### Longitudinal speed of sound, volume per atom and Young's modulus for a set of crystals of space group P3m1

Table 1 lists the longitudinal speed of sound, volume per atom and Young's modulus of 9 crystals of space group P3m1, calculated at the r2SCAN level with GPAW.

| crystal | longitudinal speed of sound (km/s) | volume per atom (Å³) | Young's modulus (GPa) |
|---|---|---|---|
| TiSiC2 | 9.4 | 11.684 | 233.6 |
| SrGaGeH | 4.7 | 19.296 | 101.9 |
| MgSnPbS3 | 4.5 | 22.970 | 85.0 |
| AlGa5As6 | 5.2 | 22.900 | 116.2 |
| AlGaInSb3 | 4.2 | 30.933 | 73.2 |
| GeSiC2 | 9.9 | 11.669 | 422.7 |
| MgZn2S3 | 5.7 | 20.492 | 77.1 |
| Ga3As2P | 5.5 | 22.091 | 123.6 |
| SiSn | 5.2 | 27.152 | 103.2 |

There is a clear tendency for the Young's modulus to be higher in crystals whose longitudinal speed of sound is higher. One departure from this trend involves MgZn2S3 and AlGa5As6: although the longitudinal speed of sound of MgZn2S3 is higher (5.7 km/s versus 5.2 km/s), its Young's modulus, 77.1 GPa, is lower than that of AlGa5As6, 116.2 GPa.

The Young's modulus ranges from 73.2 GPa for AlGaInSb3 to 422.7 GPa for GeSiC2. The 3 crystals that contain silicon have a mean Young's modulus of 253.2 GPa, compared with 96.2 GPa for the rest. Not all of these crystals are necessarily accessible, since calculations of this kind do not address whether they can be made, and some exist only on paper.